Elastic constant C44 and minimum optical phonon frequency of crystals that contain tellurium: calculated values

For 13 crystals that contain tellurium I computed the elastic constant C44 and minimum optical phonon frequency with MACE-MPA-0+D3(BJ) in MACE. The table gives the results.

```
crystal       structure  C44 (GPa)  min. optical phonon at Γ (cm⁻¹)
GePTe3              R-3         11                            53.62
In2TeSe          P6_3mc          6                            13.63
Sb4Te3S3            R3m         24                            24.93
ZnHgTeSe            R3m         12                            25.98
Mg2TeSe            R-3m         40                            81.49
Zn2Be3Cd2Te7        R3m         14                            17.08
In2TeSe            P3m1          7                            15.12
Au2HgSiTe4        I-42m         12                            13.89
CdAg2SiTe4        I-42m         15                            28.35
Li2HfTeO6            R3        111                           152.71
Al2TeSe           P-6m2         11                            23.06
GaInTe2             R3m         14                            40.90
Sc2TeSe2            R3m         18                            62.74
```

At the top of the range in elastic constant C44 is Li2HfTeO6 with 111 GPa, at the bottom In2TeSe (P6_3mc) with 6 GPa. As a tendency, I see a higher elastic constant C44 in the crystals whose minimum optical phonon frequency is higher. GePTe3 and Sb4Te3S3 go against this. GePTe3 has the higher minimum optical phonon frequency of the two (53.62 cm⁻¹ against 24.93 cm⁻¹), but its elastic constant C44 of 11 GPa is lower than the 24 GPa of Sb4Te3S3.